Calculated Fermi velocity and density of states near the Fermi level of crystals that contain tungsten

For 20 crystals that contain tungsten, the Fermi velocity and density of states near the Fermi level were computed with r2SCAN in GPAW, and the results appear in the table. The calculations started from structures that had already been relaxed with PBE. Unlike the other columns, the mean atomic mass required no calculation beyond the formula.

```json
[
  {"crystal": "NbWCO", "structure": "P3m1", "mean atomic mass (u)": 76.19, "mean Fermi velocity (×10⁵ m/s)": 2.029, "DOS within 0.2 eV of the Fermi level (states/eV per atom)": 0.8},
  {"crystal": "WMoCO", "structure": "P3m1", "mean atomic mass (u)": 76.95, "mean Fermi velocity (×10⁵ m/s)": 3.008, "DOS within 0.2 eV of the Fermi level (states/eV per atom)": 0.4},
  {"crystal": "RuWN2", "structure": "P3m1", "mean atomic mass (u)": 78.23, "mean Fermi velocity (×10⁵ m/s)": 3.700, "DOS within 0.2 eV of the Fermi level (states/eV per atom)": 0.6},
  {"crystal": "Mn2AlW", "structure": "Heusler", "mean atomic mass (u)": 80.17, "mean Fermi velocity (×10⁵ m/s)": 2.440, "DOS within 0.2 eV of the Fermi level (states/eV per atom)": 0.8},
  {"crystal": "ZrWS2", "structure": "Pmm2", "mean atomic mass (u)": 84.80, "mean Fermi velocity (×10⁵ m/s)": 4.810, "DOS within 0.2 eV of the Fermi level (states/eV per atom)": 0.5},
  {"crystal": "TiAlWMo", "structure": "F-43m", "mean atomic mass (u)": 88.66, "mean Fermi velocity (×10⁵ m/s)": 2.533, "DOS within 0.2 eV of the Fermi level (states/eV per atom)": 1.0},
  {"crystal": "WB", "structure": "Cmcm", "mean atomic mass (u)": 97.33, "mean Fermi velocity (×10⁵ m/s)": 6.942, "DOS within 0.2 eV of the Fermi level (states/eV per atom)": 0.4},
  {"crystal": "TaWCO", "structure": "P3m1", "mean atomic mass (u)": 98.20, "mean Fermi velocity (×10⁵ m/s)": 2.047, "DOS within 0.2 eV of the Fermi level (states/eV per atom)": 0.8},
  {"crystal": "WN", "structure": "WC type", "mean atomic mass (u)": 98.92, "mean Fermi velocity (×10⁵ m/s)": 7.109, "DOS within 0.2 eV of the Fermi level (states/eV per atom)": 0.5},
  {"crystal": "WP", "structure": "WC type", "mean atomic mass (u)": 107.41, "mean Fermi velocity (×10⁵ m/s)": 6.924, "DOS within 0.2 eV of the Fermi level (states/eV per atom)": 0.4},
  {"crystal": "WGe2", "structure": "I4/mmm", "mean atomic mass (u)": 109.70, "mean Fermi velocity (×10⁵ m/s)": 4.635, "DOS within 0.2 eV of the Fermi level (states/eV per atom)": 0.2},
  {"crystal": "TiW", "structure": "P4/mmm", "mean atomic mass (u)": 115.85, "mean Fermi velocity (×10⁵ m/s)": 5.092, "DOS within 0.2 eV of the Fermi level (states/eV per atom)": 0.9},
  {"crystal": "VW", "structure": "R-3m", "mean atomic mass (u)": 117.39, "mean Fermi velocity (×10⁵ m/s)": 4.811, "DOS within 0.2 eV of the Fermi level (states/eV per atom)": 1.0},
  {"crystal": "TaAlWMo", "structure": "F-43m", "mean atomic mass (u)": 121.93, "mean Fermi velocity (×10⁵ m/s)": 3.570, "DOS within 0.2 eV of the Fermi level (states/eV per atom)": 1.0},
  {"crystal": "NbW", "structure": "Cmmm", "mean atomic mass (u)": 138.37, "mean Fermi velocity (×10⁵ m/s)": 7.102, "DOS within 0.2 eV of the Fermi level (states/eV per atom)": 0.7},
  {"crystal": "NbW", "structure": "Cmme", "mean atomic mass (u)": 138.37, "mean Fermi velocity (×10⁵ m/s)": 5.940, "DOS within 0.2 eV of the Fermi level (states/eV per atom)": 0.6},
  {"crystal": "WMo", "structure": "Cmmm", "mean atomic mass (u)": 139.90, "mean Fermi velocity (×10⁵ m/s)": 7.994, "DOS within 0.2 eV of the Fermi level (states/eV per atom)": 0.5},
  {"crystal": "WMo", "structure": "Imma", "mean atomic mass (u)": 139.90, "mean Fermi velocity (×10⁵ m/s)": 7.661, "DOS within 0.2 eV of the Fermi level (states/eV per atom)": 0.5},
  {"crystal": "TaW", "structure": "Cmme", "mean atomic mass (u)": 182.39, "mean Fermi velocity (×10⁵ m/s)": 5.929, "DOS within 0.2 eV of the Fermi level (states/eV per atom)": 0.7},
  {"crystal": "TaW", "structure": "Cmmm", "mean atomic mass (u)": 182.39, "mean Fermi velocity (×10⁵ m/s)": 6.274, "DOS within 0.2 eV of the Fermi level (states/eV per atom)": 0.8}
]
```

Crystals with a higher Fermi velocity mostly had a higher mean atomic mass as well. One exception was WB compared with TaAlWMo. Its Fermi velocity was higher, at 6.942 ×10⁵ m/s versus 3.570 ×10⁵ m/s, but its mean atomic mass, at 97.33 u, was lower than the 121.93 u of TaAlWMo.

The comparison of WN with TaW (Cmme) turned up a further case. The Fermi velocity of WN was higher (7.109 ×10⁵ m/s versus 5.929 ×10⁵ m/s), and yet the mean atomic mass of WN was lower (98.92 u versus 182.39 u). At one end of the range was WMo (Cmmm), with a Fermi velocity of 7.994 ×10⁵ m/s. At the other was NbWCO, with 2.029 ×10⁵ m/s. Among the 3 crystals that contain oxygen, the Fermi velocity averaged 2.361 ×10⁵ m/s, against 5.498 ×10⁵ m/s among the rest. Similar Fermi velocities did not mean similar mean atomic masses: NbW (Cmme) and TaW (Cmme) had 5.940 ×10⁵ m/s and 5.929 ×10⁵ m/s, but 138.37 u and 182.39 u. The calculations left open whether all of these crystals could be made. A few existed only as predictions on paper.